Listed below are 16 crystals of two elements. For each, the mean nearest-neighbour distance and Fermi velocity were calculated with LDA+SOC, using the unnamed plane-wave code.

| crystal | structure | mean nearest-neighbour distance (Å) | mean Fermi velocity (×10⁵ m/s) |
|---|---|---|---|
| ScTe | rock salt | 2.8722 | 5.8 |
| PtPb2 | fluorite | 2.8702 | 7.5 |
| TaPd | R-3m | 2.8036 | 5.2 |
| ThAl2 | P6/mmm | 2.7578 | 4.0 |
| TaPd | CsCl type | 2.7432 | 4.0 |
| In2Pt | antifluorite | 2.7314 | 11.0 |
| ScSe | rock salt | 2.6701 | 6.8 |
| TaPd | P4/nmm | 2.6629 | 4.4 |
| ScS | rock salt | 2.5493 | 7.7 |
| TiSi2 | fluorite | 2.5234 | 3.2 |
| RuSi2 | fluorite | 2.4240 | 5.1 |
| NiSi2 | fluorite | 2.3159 | 6.7 |
| CoSi2 | fluorite | 2.2835 | 7.7 |
| NbC | zinc blende | 2.0669 | 5.4 |
| TaC | zinc blende | 2.0604 | 6.8 |
| MoC | zinc blende | 2.0004 | 3.8 |

These data show no clear dependence of the Fermi velocity on the mean nearest-neighbour distance. TaPd (CsCl type) and In2Pt agree closely in mean nearest-neighbour distance, with 2.7432 Å and 2.7314 Å. They differ clearly in Fermi velocity, with 4.0 ×10⁵ m/s and 11.0 ×10⁵ m/s.